**Computed band gap and mean nearest-neighbour distance of sheets that contain silicon**

This table gives calculated values of the band gap and mean nearest-neighbour distance for 10 sheets that contain silicon. All values come from PBE+D3(BJ) calculations run in VASP 6.6.1.

```
crystal	form	band gap (eV)	mean nearest-neighbour distance (Å)
SiTe2	3 layers	0.00	2.71
BeSiTeC	4 layers	0.00	2.02
ZnSiS3	2 layers	0.00	2.31
Cr2SiGeTe6	2 layers	0.31	2.56
PtSiTeSe2S	2 layers	0.40	2.43
BeSiCS	single layer	0.40	1.89
SiSeS	turned 180°, Se over Se	0.42	2.37
Si3GeC2O4	2 layers	1.69	1.73
V2MoSiO10	single layer	1.94	1.67
Si3As2O9	single layer	5.30	1.66
```

Crystals with a larger band gap tend to have a smaller mean nearest-neighbour distance. One exception is PtSiTeSe2S, whose band gap of 0.40 eV is larger than the 0.00 eV of BeSiTeC, whilst its mean nearest-neighbour distance, 2.43 Å, is larger than 2.02 Å. Likewise, Cr2SiGeTe6 has a larger band gap than ZnSiS3 (0.31 eV and 0.00 eV), although the mean nearest-neighbour distance of Cr2SiGeTe6, 2.56 Å, is larger than the 2.31 Å found for ZnSiS3. Averaged over the 3 crystals that contain oxygen, the band gap comes to 2.98 eV. The other crystals average 0.22 eV.